This table holds calculated longitudinal speed of sound, density and shear modulus for 9 crystals that contain titanium. I ran the calculations in UPET at the PET-MAD-S 1.6 level.

| crystal | longitudinal speed of sound (km/s) | density (g/cm³) | shear modulus (GPa) |
|---|---|---|---|
| HfTi2TaN4 (Pmm2) | 6.9 | 10.356 | 193.4 |
| TiRu3 (Immm) | 5.9 | 10.352 | 98.0 |
| HfTiN2 (P-3m1) | 6.6 | 9.966 | 142.3 |
| TiTaCu6 (Pmm2) | 4.8 | 9.874 | 56.3 |
| Ti4PdPt3Sn4 (P-43m) | 4.7 | 9.518 | 55.8 |
| Ti3Cu2W (P4/mmm) | 4.7 | 8.472 | 36.9 |
| TiNbN2 (Pmm2) | 8.9 | 6.835 | 214.1 |
| Ti2VC3 (Immm) | 9.4 | 5.149 | 164.0 |
| TiVSi4 (Amm2) | 7.9 | 4.376 | 98.6 |

In most pairs of crystals, the one with the higher shear modulus also has the higher longitudinal speed of sound. The tendency does not hold for HfTi2TaN4 and Ti2VC3. The shear modulus of HfTi2TaN4 is higher (193.4 GPa against 164.0 GPa), but its longitudinal speed of sound (6.9 km/s) is lower than that of Ti2VC3 (9.4 km/s). With a shear modulus of 98.0 GPa for TiRu3 and 98.6 GPa for TiVSi4, the two are close in shear modulus. Their longitudinal speed of sound, however, is 5.9 km/s and 7.9 km/s.